Here we compare 10 crystals of space group Pmn2_1. For each one the table gives the volume per atom, minimum direct gap and effective electron mass. The values come from r2SCAN calculations in the unnamed code.

| crystal | volume per atom (Å³) | minimum direct gap (eV) | electron mass (mₑ) |
|---|---|---|---|
| GaInAs2 | 25.48 | 0.344 | 0.025 |
| GaInN2 | 13.34 | 0.651 | 0.080 |
| GaInP2 | 22.86 | 1.458 | 0.101 |
| ZnPbSe2 | 28.46 | 1.921 | 0.474 |
| ScGaO3 | 11.09 | 3.511 | 1.574 |
| ZrTiO4 | 18.93 | 3.881 | 1.006 |
| SiGeO4 | 8.53 | 3.888 | 0.404 |
| SrCaH4 | 13.32 | 4.235 | 0.907 |
| LaTaO4 | 24.32 | 4.638 | 0.757 |
| LuTaO4 | 21.08 | 4.986 | 1.033 |

- The minimum direct gap of LuTaO4 is 4.986 eV. This is the largest value here. The smallest value belongs to GaInAs2, at 0.344 eV.
- The minimum direct gap and the effective electron mass tend to rise together. A larger minimum direct gap usually goes with a larger effective electron mass.
- ScGaO3 has a minimum direct gap of 3.511 eV and an effective electron mass of 1.574 mₑ. LaTaO4 has a larger minimum direct gap, 4.638 eV. Its effective electron mass, 0.757 mₑ, is nonetheless smaller. This pair goes against the trend.
- Replace one element by the next one down its group: GaInN2 0.651 eV, GaInP2 1.458 eV, GaInAs2 0.344 eV. The minimum direct gap follows no single direction.